Crystals that contain carbon compared by volume per atom and density

The rows hold 19 crystals that contain carbon. Their volume per atom and density are calculated values, obtained with SevenNet-l3i5 in SevenNet 0.13.0. The mean atomic mass is not a calculated result. It follows from the formula.

| crystal | structure | volume per atom (Å³) | density (g/cm³) | mean atomic mass (u) |
|---|---|---|---|---|
| ZrSi7C8 | P3m1 | 11.226 | 3.549 | 23.99 |
| ZrAl4C4 | P-3m1 | 11.969 | 3.811 | 27.47 |
| Mg4GeC | P4/mmm | 17.452 | 2.884 | 30.31 |
| RuWCN | P3m1 | 10.629 | 12.144 | 77.73 |
| HfNbCN | P2_1/m | 11.707 | 10.546 | 74.35 |
| TaSi3C4 | P3m1 | 11.349 | 5.729 | 39.16 |
| NbWSi3C5 | P3m1 | 11.640 | 6.006 | 42.11 |
| Ta3CN2 | Cm | 11.089 | 14.547 | 97.15 |
| Nb2WCN2 | Imm2 | 11.100 | 10.215 | 68.28 |
| ZrC | rock salt | 13.176 | 6.505 | 51.62 |
| Zr2HfCN2 | I4mm | 12.379 | 8.964 | 66.83 |
| TiC | rock salt | 10.184 | 4.882 | 29.94 |
| SiC3O8 | C2 | 9.112 | 2.918 | 16.01 |
| Si6GeC | Cm | 18.415 | 2.853 | 31.64 |
| Si2Ge2PbC | P3m1 | 19.007 | 6.125 | 70.11 |
| Zr2HfCN2 | P3m1 | 12.392 | 8.955 | 66.83 |
| Zr3Si5C8 | P3m1 | 12.799 | 4.137 | 31.89 |
| ZnCO3 | R-3c | 9.801 | 4.249 | 25.08 |
| Hf2TiCN2 | P3m1 | 11.364 | 10.834 | 74.15 |

Volume per atom and density show no clear relation in this table. Density equals mean atomic mass over volume per atom. Mass in u, volume in Å³, times 1.6605: the result is in g/cm³. The volume per atom of ZrSi7C8 is 11.226 Å³, that of Nb2WCN2 is 11.100 Å³, nearly the same. The density is 3.549 g/cm³ for ZrSi7C8 but 10.215 g/cm³ for Nb2WCN2.

Some of these crystals exist only on paper. Calculations of this kind do not show which ones can be made.